### Computed shear modulus, Poisson's ratio, density of states near the Fermi level and elastic constant C44 of crystals of two elements

Listed below are 9 crystals of two elements with their shear modulus, Poisson's ratio, density of states near the Fermi level and elastic constant C44, all calculated with r2SCAN+rVV10 in VASP.

```
crystal             shear modulus (GPa)  Poisson's ratio  DOS within 0.2 eV of the Fermi level (states/eV per atom)  C44 (GPa)
Ru3W (Cu3Au type)                   187             0.27                                                       0.84      250.8
TaSi2 (I4/mmm)                      156             0.18                                                       0.26      203.2
ZrC (rock salt)                     175             0.20                                                       0.13      165.8
NbO (Pm-3m)                         161             0.25                                                       0.33      125.0
ScS (NiAs type)                      71             0.23                                                       0.53       90.3
ZrCd3 (Cu3Au type)                   35             0.33                                                       0.75       59.5
ZrHg3 (Cu3Au type)                   29             0.37                                                       0.81       48.2
ScIn3 (Cu3Au type)                   28             0.32                                                       0.46       25.5
YBi (rock salt)                      37             0.24                                                       0.12       25.4
```

Density of states near the Fermi level and Poisson's ratio tend to rise together here: where the density of states near the Fermi level is higher, the Poisson's ratio is usually higher too. Consider Ru3W and ZrCd3. Although the density of states near the Fermi level of Ru3W is higher (0.84 states/eV per atom against 0.75 states/eV per atom), its Poisson's ratio is lower: 0.27 against 0.33. Ru3W has the highest density of states near the Fermi level in the table, at 0.84 states/eV per atom, and YBi the lowest, at 0.12 states/eV per atom.